### Volume per atom and maximum atomic spin moment of crystals that contain zinc

The table lists the volume per atom and maximum atomic spin moment of 8 crystals that contain zinc, calculated with PBE in VASP 6.6.1.

```
crystal,structure,volume per atom (Å³),max. spin moment of an atom (μB)
MnZnTe2,R3m,30.8,4.28
V6ZnAg6,R-3m,16.9,2.45
V2Zn3Fe,P6_3/mmc,13.6,1.90
Cs2Zn3CrP4,C222,24.5,1.88
V10ZnSn7,P-31m,16.9,1.01
ZnCdCuO3,Imm2,13.2,0.59
YZn8Ni4,I4/mmm,14.2,0.00
Zn3Ga4Ni7,R3,12.4,0.00
```

Crystals with a larger volume per atom generally have a larger maximum atomic spin moment as well. V10ZnSn7 and V2Zn3Fe are one exception. V10ZnSn7 has the larger volume per atom of the two, 16.9 Å³ compared with 13.6 Å³, while its maximum atomic spin moment, 1.01 μB, is smaller than that of V2Zn3Fe, 1.90 μB.